**Density, mean nearest-neighbour distance and isotopically pure lattice thermal conductivity at 300 K of crystals of space group R-3m**

The table lists density, mean nearest-neighbour distance and isotopically pure lattice thermal conductivity at 300 K for 9 crystals of space group R-3m, calculated with PET-MAD-S 1.6 in UPET.

| crystal | density (g/cm³) | mean nearest-neighbour distance (Å) | lattice thermal conductivity at 300 K, single isotopes (W/(m K)) |
|---|---|---|---|
| RbBiS2 | 5.1 | 2.983 | 1.4 |
| TlBiS2 | 7.2 | 2.939 | 1.0 |
| MgPbSe2 | 6.5 | 2.858 | 1.6 |
| ScInN2 | 6.5 | 2.269 | 15.5 |
| Ga3AlN4 | 6.7 | 2.078 | 9.7 |
| GaAl3N4 | 5.0 | 2.032 | 16.4 |
| GeC | 5.8 | 1.778 | 177.6 |
| B | 2.5 | 1.722 | 109.8 |
| CdCN2 | 4.8 | 1.513 | 5.6 |

The highest isotopically pure lattice thermal conductivity at 300 K in the table belongs to GeC (177.6 W/(m K)), the lowest to TlBiS2 (1.0 W/(m K)). On the whole, mean nearest-neighbour distance decreases as isotopically pure lattice thermal conductivity at 300 K increases. Entries with a higher isotopically pure lattice thermal conductivity at 300 K mostly show a smaller mean nearest-neighbour distance. GaAl3N4 and CdCN2 deviate from this tendency. GaAl3N4 has the higher isotopically pure lattice thermal conductivity at 300 K of the two (16.4 W/(m K) against 5.6 W/(m K)), yet its mean nearest-neighbour distance is larger than that of CdCN2 (2.032 Å against 1.513 Å).